Net spin moments per atom of crystals that contain sulfur

This record gives calculated net spin moments per atom for 10 crystals that contain sulfur. The calculations were run in the unnamed code with HSEsol. All calculations used structures previously relaxed at the PBE level. The mean atomic mass was not a result of the calculations. It followed from the chemical formula.

\begin{tabular}{lrrr}
\hline
crystal & structure & mean atomic mass (u) & net moment per atom (μB) \\
\hline
Eu2TeS & P4/mmm & 115.9 & 3.5 \\
LaGd3S6 & P3m1 & 80.3 & 2.1 \\
La4NiS6O & P6\_3mc & 68.6 & 0.2 \\
La4MnS6O & P6\_3mc & 68.2 & 0.4 \\
NiBiSO2 & P4mm & 66.3 & 0.2 \\
FeBiSO2 & P4mm & 65.8 & 1.0 \\
MnBiSO2 & P4mm & 65.6 & 0.8 \\
MoSn3S8 & R-3m & 59.0 & 0.2 \\
MnS & NiAs type & 43.5 & 0.0 \\
CaFe2S4 & I4\_1/amd & 40.0 & 0.0 \\
\hline
\end{tabular}

A higher mean atomic mass mostly went together with a larger net spin moment per atom. The trend did not hold for La4NiS6O compared with FeBiSO2. Although La4NiS6O had the higher mean atomic mass (68.6 u versus 65.8 u), its net spin moment per atom (0.2 μB) was smaller than that of FeBiSO2 (1.0 μB).